**Mean nearest-neighbour distance, ionisation energy and layer spacing for a set of sheets that contain sulfur**

This table contains 13 sheets that contain sulfur and their mean nearest-neighbour distance, ionisation energy and layer spacing, each calculated with PBE+D3(BJ) in the unnamed plane-wave code.

| crystal | form | mean nearest-neighbour distance (Å) | ionisation energy (eV) | layer spacing (Å) |
|---|---|---|---|---|
| WSeS | 4 layers | 2.450 | 4.911 | 6.3058 |
| Sb4Se3S3 | 3 layers | 2.724 | 5.216 | 9.5384 |
| WS2 | turned 180°, S over a hollow | 2.409 | 5.277 | 6.1418 |
| MoS2 | 3 layers | 2.401 | 5.303 | 6.0135 |
| MgAu2SiS4 | 2 layers | 2.234 | 5.317 | 6.9559 |
| Nb2SeS3Br4 | 3 layers | 2.429 | 5.412 | 6.4036 |
| Hf3Se5S | 2 layers | 2.624 | 5.520 | 6.0731 |
| GaS | 3 layers | 2.342 | 5.805 | 7.7367 |
| CuC2S2N2 | 2 layers | 1.406 | 5.838 | 5.9574 |
| SnSeS | 3 layers | 2.642 | 6.077 | 5.9147 |
| HfS2 | 5 layers | 2.542 | 6.228 | 5.7501 |
| SiS2 | 3 layers | 2.139 | 6.436 | 6.0408 |
| SnS2 | 3 layers | 2.583 | 6.663 | 5.8484 |

The largest layer spacing in the table belongs to Sb4Se3S3, at 9.5384 Å. The smallest layer spacing belongs to HfS2, at 5.7501 Å. In most cases, a higher ionisation energy goes with a smaller layer spacing.

The tendency does not hold for GaS and WS2. The ionisation energy of GaS is higher, 5.805 eV against 5.277 eV, but its layer spacing, 7.7367 Å, is larger than that of WS2, 6.1418 Å. GaS and CuC2S2N2 have nearly the same ionisation energy (5.805 eV and 5.838 eV), but their layer spacing differs clearly: 7.7367 Å against 5.9574 Å.